Films with (100) faces: ionisation energy, band gap and electron affinity

The ionisation energy, band gap and electron affinity given here for 10 films with (100) faces are computed values. They come from PW91 calculations carried out with VASP 6.6.1. The geometries used here come from an earlier relaxation with PBEsol.

```
crystal          crystal structure    film  ionisation energy (eV)  band gap (eV)  electron affinity (eV)
Sr2Ca2SiGe(100)             Pmn2_1   9.8 Å                    2.88            0.3                     2.6
ZrO2(100)                   Pca2_1   7.9 Å                    7.36            3.7                     3.7
MgHg2SeS2(100)               I-4m2   4.2 Å                    5.60            1.5                     4.1
SiO2(100)                 P4_12_12  10.1 Å                    7.82            2.6                     5.3
HfTiO4(100)                  I-4m2   3.9 Å                    7.25            3.7                     3.6
Sc2O3(100)                    C2/m  22.6 Å                    6.56            3.8                     2.8
SnO2(100)                   rutile   4.8 Å                    8.10            1.9                     6.2
In3SbP2(100)                 I-4m2   4.3 Å                    4.74            1.1                     3.7
TiO2(100)                   rutile   9.2 Å                    7.75            2.4                     5.4
Si3C(100)                   Pmn2_1  10.0 Å                    4.89            0.5                     4.4
```

The electron affinity of SnO2(100) is the largest in this set, at 6.2 eV. At the other end, Sr2Ca2SiGe(100) has an electron affinity of 2.6 eV. There is a tendency for ionisation energy and electron affinity to move in the same direction. Crystals with a higher ionisation energy mostly show a larger electron affinity.

HfTiO4(100) and Si3C(100) run against this trend. HfTiO4(100) has the higher ionisation energy (7.25 eV against 4.89 eV). Yet its electron affinity is smaller, at 3.6 eV against 4.4 eV. Sc2O3(100) and In3SbP2(100) form another exception. The ionisation energy of Sc2O3(100) (6.56 eV) is higher than that of In3SbP2(100) (4.74 eV). The electron affinity of Sc2O3(100) (2.8 eV) is, however, smaller than that of In3SbP2(100) (3.7 eV).